In a series of GPAW calculations with PBE, the mean nearest-neighbour distance and density were determined for 7 crystals of the CsCl type that contain tin, and the table summarizes the outcome. Unlike the other columns, the mean atomic mass was not calculated but derived from the formula of each crystal.

```
crystal  mean nearest-neighbour distance (Å)  density (g/cm³)  mean atomic mass (u)
SnBi                                    3.38             9.18                163.84
SnSb                                    3.28             7.34                120.23
InSn                                    3.29             7.07                116.76
AgSn                                    3.09             8.32                113.29
SnSe                                    3.18             6.63                 98.84
CuSn                                    2.92             7.93                 91.13
SiSn                                    3.02             5.75                 73.40
```

The mean atomic mass and the mean nearest-neighbour distance broadly rise together: crystals whose mean atomic mass is higher usually also have a larger mean nearest-neighbour distance. One pair that departs from this trend is SnSb and InSn. Although the mean atomic mass of SnSb is higher (120.23 u compared with 116.76 u), its mean nearest-neighbour distance of 3.28 Å is smaller than the 3.29 Å found for InSn. The calculated mean nearest-neighbour distance reaches its largest value for SnBi, namely 3.38 Å, and its smallest for CuSn, namely 2.92 Å.